## Computed volume per atom and density for crystals that contain iron

For 13 crystals that contain iron, the table gives the volume per atom and density. The calculations used PBEsol as implemented in the unnamed plane-wave code.

```
crystal             volume per atom (Å³)  density (g/cm³)
Cr2FeS4 (spinel)                   16.28              4.2
FeCo3 (Cu3Au type)                 10.76              9.0
Fe3Ge (Cu3Au type)                 11.49              8.7
FeRuS4 (P2_1/c)                    13.56              5.8
Fe3Ge (P6_3/mmc)                   11.46              8.7
FeSi (P2_13)                       10.67              6.5
FeSi (CsCl type)                   10.20              6.8
FeSb2 (Pnnm)                       19.29              8.6
CaFe2As2 (I4/mmm)                  15.74              6.4
FeNi3 (Fm-3m)                      10.69              9.0
Fe8N (I4/mmm)                      10.58              8.0
LaFeO3 (R-3)                       11.21              7.2
FeB (Cmcm)                          7.73              7.2
```

No clear relation between the volume per atom and the density is apparent in these data. The density in g/cm³ is 1.6605 times the mean atomic mass in u divided by the volume per atom in Å³. FeCo3 and FeSi (P2_13) are close in volume per atom (10.76 Å³, 10.67 Å³) but not in density (9.0 g/cm³, 6.5 g/cm³). The volume per atom is largest for FeSb2 and smallest for FeB.